## Comparing formation energy and volume per atom among crystals that contain niobium

For 11 crystals that contain niobium, we collect here the formation energy and volume per atom as calculated with PBE using Quantum ESPRESSO 7.5. Unlike the other columns, the mean atomic mass comes from the formula alone rather than from the calculations. These calculations cannot show whether all of the crystals here can be made, and a few of them exist only on paper so far.

```
crystal,mean atomic mass (u),formation energy (eV/atom),volume per atom (Å³)
TiNbCu2 (Pmm2),67.0,0.14,14.9
NbWMo6 (Pmmm),106.6,-0.05,16.0
NbAs2 (C2/m),80.9,-0.53,18.4
Zr2Nb2WC5 (R-3m),61.2,-0.58,11.7
NbMnB (P-62m),52.9,-0.60,11.1
Nb3MoCN3 (Pmm2),53.6,-0.72,10.8
ZrNb2B6 (R-3m),38.0,-0.83,9.6
Nb8N5 (Cmmm),62.6,-0.93,12.8
KScNb2O6 (P4/mmm),36.6,-2.46,12.8
Sr4NbSbO8 (C2/m),49.5,-2.47,16.1
Ba2ZrNbO6 (P4/mmm),55.5,-3.05,14.6
```

The mean atomic mass and the formation energy tend to rise together, with a higher mean atomic mass generally accompanied by a higher formation energy. Still, there are departures from the trend, such as Ba2ZrNbO6 and ZrNb2B6. Here Ba2ZrNbO6 has the higher mean atomic mass, at 55.5 u against 38.0 u, while its formation energy is lower, at −3.05 eV/atom against −0.83 eV/atom. Of all entries, TiNbCu2 shows the highest formation energy, 0.14 eV/atom, and Ba2ZrNbO6 the lowest, −3.05 eV/atom.